Point defects in crystals that contain lanthanum: distance to the site's neighbours and density of states near the Fermi level

We calculated distance to the site's neighbours and density of states near the Fermi level for 12 point defects in crystals that contain lanthanum with PBE, using GPAW. The table gives the results.

| crystal | crystal structure | defect | mean distance to neighbours (Å) | DOS within 0.4 eV of the Fermi level (states/eV per atom) |
|---|---|---|---|---|
| La6GaAs | P4/mmm | Ge-doped, cell of 32 atoms | 3.46 | 1.2 |
| LaNbInC | P6_3mc | 25% Al | 3.38 | 0.7 |
| LaYAl4 | F-43m | Zr-doped, cell of 24 atoms | 3.27 | 0.5 |
| La2Bi | I4/mmm | Ta-doped, cell of 30 atoms | 3.20 | 1.1 |
| LaCu5 | P6/mmm | Y-doped, cell of 36 atoms | 3.17 | 0.6 |
| LaSb2As3 | Amm2 | 16.7% Sn, +1.5% biaxial strain in the (10-10) plane | 3.06 | 0.5 |
| LaInPtSi2 | Pmm2 | 12.5% Ge | 2.69 | 0.4 |
| LaSi2 | I4_1/amd | Ge-doped, cell of 30 atoms | 2.50 | 0.5 |
| LaCrGe3 | P6_3/mmc | 16.7% Mn | 2.49 | 0.4 |
| LaFe4P12 | Im-3 | 25% Al | 2.47 | 0.2 |
| Ca3LaSi8 | P-4m2 | 12.5% Al | 2.45 | 0.3 |
| SrLaCuO4 | I4mm | 25% N | 2.19 | 0.5 |

- Where the distance to the site's neighbours is larger, the density of states near the Fermi level is mostly higher as well.
- An exception: the distance to the site's neighbours of LaInPtSi2 with 12.5% Ge is larger than that of SrLaCuO4 with 25% N (2.69 Å against 2.19 Å), whereas its density of states near the Fermi level is lower (0.4 states/eV per atom against 0.5 states/eV per atom).
- The distance to the site's neighbours is largest for Ge-doped La6GaAs, at 3.46 Å, and smallest for SrLaCuO4 with 25% N, at 2.19 Å.